For 12 films that contain copper, the mean nearest-neighbour distance and surface energy were calculated at the PET-MAD-S 1.6 level using UPET. The results are collected in the following table.

```json
[
  {"crystal": "CuAsS(010)", "crystal structure": "Pnma", "film": "5.7 Å", "mean nearest-neighbour distance (Å)": 2.2038, "surface energy (J/m²)": 0.5},
  {"crystal": "Cu3Pt(111)", "crystal structure": "Cu3Au type", "film": "8.5 Å", "mean nearest-neighbour distance (Å)": 2.5727, "surface energy (J/m²)": 1.7},
  {"crystal": "TiAl2Cu(110)", "crystal structure": "P4/mmm", "film": "4.0 Å", "mean nearest-neighbour distance (Å)": 2.5822, "surface energy (J/m²)": 1.6},
  {"crystal": "CuAu(110)", "crystal structure": "P4/mmm", "film": "4.0 Å", "mean nearest-neighbour distance (Å)": 2.6235, "surface energy (J/m²)": 1.3},
  {"crystal": "MgCuAs(001)", "crystal structure": "P4/nmm", "film": "6.2 Å", "mean nearest-neighbour distance (Å)": 2.6700, "surface energy (J/m²)": 0.7},
  {"crystal": "Mg2Cu(010)", "crystal structure": "Fddd", "film": "4.5 Å", "mean nearest-neighbour distance (Å)": 2.5254, "surface energy (J/m²)": 1.1},
  {"crystal": "Al2CuAu(100)", "crystal structure": "P2_1/m", "film": "12.4 Å", "mean nearest-neighbour distance (Å)": 2.5094, "surface energy (J/m²)": 1.2},
  {"crystal": "Zr2Hf2CuAu(100)", "crystal structure": "C2/m", "film": "16.9 Å", "mean nearest-neighbour distance (Å)": 2.8499, "surface energy (J/m²)": 2.5},
  {"crystal": "BaCu2S2(100)", "crystal structure": "I4/mmm", "film": "7.7 Å", "mean nearest-neighbour distance (Å)": 2.4287, "surface energy (J/m²)": 0.8},
  {"crystal": "CuAg2Sn(100)", "crystal structure": "Pmn2_1", "film": "4.6 Å", "mean nearest-neighbour distance (Å)": 2.7232, "surface energy (J/m²)": 0.8},
  {"crystal": "NiCuSb2(10-10)", "crystal structure": "P-3m1", "film": "3.5 Å", "mean nearest-neighbour distance (Å)": 2.5259, "surface energy (J/m²)": 0.6},
  {"crystal": "CuAuSb2(10-10)", "crystal structure": "P-3m1", "film": "11.3 Å", "mean nearest-neighbour distance (Å)": 2.6547, "surface energy (J/m²)": 0.4}
]
```

The largest mean nearest-neighbour distance in the table belongs to Zr2Hf2CuAu(100), with 2.8499 Å. The smallest belongs to CuAsS(010), with 2.2038 Å. The mean nearest-neighbour distance and the surface energy show no clear relation in this table.